This table collects 6 crystals of space group P3m1 together with their Debye temperature and lattice parameter a. The values come from calculations with vdW-DF-C09, run in SIESTA 5.4.2.

| crystal | elastic Debye temperature (K) | a (Å) |
|---|---|---|
| Zn2TeSe | 231.95 | 4.152 |
| Ge3C | 378.45 | 3.632 |
| GaBP2 | 598.23 | 3.521 |
| Ge3Te2Se | 271.87 | 4.147 |
| BaCd2TeC | 221.89 | 4.295 |
| Ga2InSbAs2 | 252.29 | 4.241 |

As a general tendency, the Debye temperature is lower where the lattice parameter a is larger. Here is one case that does not fit: the lattice parameter a is 4.241 Å for Ga2InSbAs2 and 4.152 Å for Zn2TeSe, while the Debye temperature is 252.29 K for Ga2InSbAs2 and 231.95 K for Zn2TeSe, so Ga2InSbAs2 has the higher Debye temperature of the two. Of all the crystals in the table, GaBP2 has the highest Debye temperature, 598.23 K, and BaCd2TeC has the lowest, 221.89 K. The 3 crystals that contain tellurium have a mean Debye temperature of 241.90 K. For the others, the mean is 409.66 K.